# Table of effective electron mass and band gap for crystals that contain tin

For 12 crystals that contain tin, the effective electron mass and band gap were calculated with PBE in CP2K and collected in the table below. The geometries used here came from an earlier relaxation with r2SCAN. The mean atomic mass was not a calculated result. It followed directly from the chemical formula.

```
crystal,electron mass (mₑ),mean atomic mass (u),band gap (eV)
BaSrHfSnO6 (P4_2/m),0.37,61.8,4.127
BaSrHfSnO6 (P4/n),0.38,61.8,4.119
HfSi2SnO8 (P2),0.48,40.1,3.488
BaSrHfSnO6 (Pmmm),0.35,61.8,3.380
Hf2SnPbO6 (Amm2),0.34,77.9,2.321
BaSr2Sn4PbO12 (I4/mmm),0.19,59.3,1.156
ZrSiGeSnO8 (Pmmm),0.33,36.6,1.140
KSn2BiO6 (Fm-3m),0.26,58.1,1.026
Tl2SnAs2S6 (P-3),0.42,79.1,0.938
BaSn2PbO6 (P4/mmm),0.21,67.8,0.900
Ba4Sn5PbO15 (P4/mmm),0.17,63.6,0.698
Sn3N4 (I-43d),0.12,58.9,0.417
```

The band gap ranged from 0.417 eV for Sn3N4 to 4.127 eV for BaSrHfSnO6 (P4_2/m). The table showed a tendency for crystals of larger band gap to have a larger effective electron mass. The tendency did not hold for Hf2SnPbO6 and Tl2SnAs2S6. With a larger band gap (2.321 eV against 0.938 eV), Hf2SnPbO6 nevertheless had the smaller effective electron mass of the two (0.34 mₑ against 0.42 mₑ). The 5 crystals that contain hafnium had a mean band gap of 3.487 eV, the others a mean of 0.896 eV.